### Crystals of two elements, computed minimum direct gaps

For 10 crystals of two elements, minimum direct gaps were computed. The method was PBEsol, and the program was FLEUR. The table shows the results. The structures used here come from a relaxation with PBE. That step came first. The mean atomic mass is not a calculated result. It follows from the formula.

```json
[
  {"crystal": "WO3", "structure": "ReO3 type", "minimum direct gap (eV)": 1.58, "mean atomic mass (u)": 58.0},
  {"crystal": "SrCl2", "structure": "fluorite", "minimum direct gap (eV)": 5.37, "mean atomic mass (u)": 52.8},
  {"crystal": "NaCl", "structure": "CsCl type", "minimum direct gap (eV)": 4.33, "mean atomic mass (u)": 29.2},
  {"crystal": "TiO2", "structure": "fluorite", "minimum direct gap (eV)": 1.74, "mean atomic mass (u)": 26.6},
  {"crystal": "Sc2O3", "structure": "P6/mmm", "minimum direct gap (eV)": 1.74, "mean atomic mass (u)": 27.6},
  {"crystal": "AlN", "structure": "wurtzite", "minimum direct gap (eV)": 3.98, "mean atomic mass (u)": 20.5},
  {"crystal": "Si3N4", "structure": "P6_3/m", "minimum direct gap (eV)": 4.32, "mean atomic mass (u)": 20.0},
  {"crystal": "CeO2", "structure": "fluorite", "minimum direct gap (eV)": 1.99, "mean atomic mass (u)": 57.4},
  {"crystal": "ZrO2", "structure": "rutile", "minimum direct gap (eV)": 3.50, "mean atomic mass (u)": 41.1},
  {"crystal": "SnC3", "structure": "P-4m2", "minimum direct gap (eV)": 0.53, "mean atomic mass (u)": 38.7}
]
```

SrCl2 has the largest minimum direct gap in the table, 5.37 eV. The smallest minimum direct gap belongs to SnC3, with 0.53 eV. The minimum direct gap varies without clear relation to the mean atomic mass. For the 5 crystals that contain oxygen, the minimum direct gap averages 2.11 eV. For the remaining crystals it averages 3.71 eV.